### Crystals that contain gallium: computed mean nearest-neighbour distance and density

Using SevenNet 0.13.0 at the SevenNet-0 level, we obtain the mean nearest-neighbour distance and density of 13 crystals that contain gallium, listed in the table.

```
crystal    structure  mean nearest-neighbour distance (Å)  density (g/cm³)
Al5GaP6           Cm                                2.382             2.59
GaAlP2         P-4m2                                2.383             3.15
Al5GaAs6        Pmm2                                2.478             3.84
AlGaIn2P4       Pmm2                                2.443             3.98
AlGa2As3        Imm2                                2.481             4.57
ScAlGa2O6         P1                                1.871             4.57
GaAlSb2           Cm                                2.693             4.68
Ga4As3P         P3m1                                2.442             4.82
AlGa4N5         Imm2                                1.941             5.43
GaIn2BN4          Pm                                1.839             6.28
Ga3InO6           Pc                                1.986             6.65
CeGa6Pd       P4/mmm                                2.637             7.20
Cr3Ga          Pm-3n                                2.363             7.74
```

Comparing the density with the mean nearest-neighbour distance, we see no consistent pattern. The mean nearest-neighbour distance is largest for GaAlSb2, at 2.693 Å, and smallest for GaIn2BN4, at 1.839 Å.